What follows is a table of Young's modulus, minimum optical phonon frequency, maximum zone-centre phonon frequency without LO shift and Poisson's ratio for 16 crystals that contain silicon, all of it calculated with PBE in VASP 6.6.1.

```
crystal        structure  Young's modulus (GPa)  min. optical phonon at Γ (cm⁻¹)  max. phonon at Γ, no LO shift (cm⁻¹)  Poisson's ratio
VRuSi       half-Heusler                    102                           199.62                                   276            0.407
SiC                 R-3m                    378                           199.31                                   876            0.170
HfPtSi      half-Heusler                    174                           176.89                                   252            0.322
Ru2SiGe          Heusler                    236                           175.98                                   261            0.331
RuSi               P2_13                    260                           157.86                                   434            0.291
HfSiO4              Cmmm                    334                           152.06                                   832            0.269
Co3PdSi4              R3                    219                           127.64                                   394            0.317
SiGeSn2O8           Cmmm                    280                           121.68                                   774            0.272
HfSiGe2O8             P2                    226                           115.19                                   801            0.327
Zr3Si3N8              R3                    150                           100.58                                   886            0.333
LaNbSi2O8          I-4m2                    165                            95.78                                  1006            0.336
Ti2NiPtSi2        Pmc2_1                    256                            94.77                                   412            0.263
SiSn            wurtzite                     91                            47.65                                   335            0.227
Pd5PtSi3            Amm2                    145                            45.91                                   361            0.368
TiSiO4              Pmma                     73                           -70.44                                  1128            0.391
ZrRuSi2           P4/mmm                     82                          -100.74                                   363            0.418
```

As a rule of thumb, the Poisson's ratio and the Young's modulus pull in opposite directions here: where the Poisson's ratio is higher, the Young's modulus tends to be lower. The tendency does not hold for Ru2SiGe compared with SiSn. Although the Poisson's ratio of Ru2SiGe is higher (0.331 against 0.227), its Young's modulus, 236 GPa, is higher than the 91 GPa of SiSn. The highest Poisson's ratio in the table belongs to ZrRuSi2, at 0.418, and the lowest to SiC, at 0.170. The negative numbers among these phonon frequencies stand for imaginary ones. Their presence means this form of the structure is not stable.